Table of effective electron masses for crystals that contain germanium

This entry lists 10 crystals that contain germanium together with their effective electron masses, which I obtained from rVV10 calculations in the unnamed code. The mean atomic mass is determined by the formula and is not a computed result.

```
crystal,structure,electron mass (mₑ),mean atomic mass (u)
MgGeO2,P4/nmm,0.431,32.23
Si3GeSn2C6,P-62m,0.422,38.86
GePS3,Pc,0.718,39.96
Sc2Ge2SeS4,P3m1,0.346,49.15
GeSnO2,Cmc2_1,0.430,55.83
Ge2BrN,Pmn2_1,0.437,59.79
ScGeSnSbSeS4,P3m1,0.637,62.81
GeSnSb4S8,R-3m,0.228,66.78
Cr2SiGeSe6,R3,1.251,67.85
GeAs2Te2S2,R3m,0.144,77.40
```

I see no clear relation between the mean atomic mass and the effective electron mass in this table. Averaged over the 3 crystals that contain selenium, the effective electron mass is 0.745 mₑ. For the rest it is 0.401 mₑ.

These results say nothing about whether each crystal can actually be made, and some exist only on paper.